Data on defect formation energy, maximum shift of a host atom and outward shift of the neighbours for point defects in crystals that contain tellurium

Covered here: 13 point defects in crystals that contain tellurium, each with its defect formation energy, maximum shift of a host atom and outward shift of the neighbours as calculated by r2SCAN+D3(BJ) in the unnamed code.

```
crystal,crystal structure,defect,defect formation energy (eV),max. shift of a host atom (Å),mean outward shift of neighbours (Å)
ZnHg2Te3,C2,"Hg-on-Zn antisite, −2% biaxial strain in the (100) plane, cell of 24 atoms",0.53,0.2,0.127
CuTe,Pmmn,"Te vacancy, cell of 31 atoms",1.41,0.7,0.099
Sb8Te3,R-3m,"Sb vacancy (site 2 of 4), cell of 32 atoms",1.68,0.1,-0.015
BiSb5Te9,Cm,"Sb vacancy (site 5 of 5), cell of 29 atoms",1.74,0.3,0.005
PtTeS,P-3m1,"S-on-Pt antisite (next to 6 S), cell of 24 atoms",2.02,0.5,0.202
Bi3SbTe6,Pm,"Te vacancy (site 2 of 6), cell of 29 atoms",2.04,0.5,-0.116
W3MoTe4S4,Pm,"W vacancy (next to 2 Mo, 1 S and 5 Te), cell of 23 atoms",2.14,0.5,-0.010
MoTe2,P2_1/m,"Mo vacancy (site 1 of 2), cell of 23 atoms",2.45,0.8,0.060
Zr3Te2,I4/mmm,"Zr vacancy (13-fold site), cell of 24 atoms",2.81,0.2,-0.042
ReMo3TeS7,P3m1,"S vacancy (site 5 of 7), cell of 35 atoms",3.30,0.1,-0.023
Hf2Te3S,C2/m,"S vacancy, cell of 35 atoms",4.21,0.5,0.433
Hf2TeSe2S,P3m1,"S vacancy, cell of 23 atoms",4.98,0.0,0.030
Hf5Te3Se7,P3m1,"Hf vacancy (site 3 of 5), cell of 59 atoms",6.52,0.9,0.036
```

Values of defect formation energy range from 0.53 eV for the Hg-on-Zn antisite in ZnHg2Te3 up to 6.52 eV for the Hf vacancy in Hf5Te3Se7. Between outward shift of the neighbours and defect formation energy, the table shows no evident link. The 3 crystals that contain hafnium have a mean defect formation energy of 5.24 eV, the others one of 2.01 eV. Neutral defects only, with energies for atoms exchanged with the pure elements.